**Crystals of space group P3m1 that contain arsenic: formation energy, mean nearest-neighbour distance, band gap and density**

This table covers 7 crystals of space group P3m1 that contain arsenic. For each, it gives the formation energy, mean nearest-neighbour distance, band gap and density, calculated with r2SCAN+D3(BJ) in GPAW 26.7.0.

| crystal | formation energy (eV/atom) | mean nearest-neighbour distance (Å) | band gap (eV) | density (g/cm³) |
|---|---|---|---|---|
| Al3GaAs2P2 | -0.609 | 2.3945 | 1.7 | 3.507 |
| Ga3AlAs4 | -0.472 | 2.4457 | 1.2 | 4.923 |
| Al3SbAs2 | -0.444 | 2.4827 | 1.1 | 3.955 |
| SnAsBr | -0.324 | 2.7575 | 0.6 | 5.330 |
| Bi5AsTe5Se4 | -0.262 | 2.9584 | 0.3 | 7.431 |
| GaIn2Sb2As | -0.251 | 2.6297 | 0.0 | 5.652 |
| In2BSb2As | 0.108 | 2.4482 | 0.0 | 5.815 |

In most cases, a larger mean nearest-neighbour distance goes with a higher density. SnAsBr and In2BSb2As go against this trend. The mean nearest-neighbour distance of SnAsBr is larger (2.7575 Å against 2.4482 Å). Yet its density is lower: 5.330 g/cm³ against 5.815 g/cm³. The largest mean nearest-neighbour distance in the table belongs to Bi5AsTe5Se4 (2.9584 Å). The smallest mean nearest-neighbour distance belongs to Al3GaAs2P2 (2.3945 Å).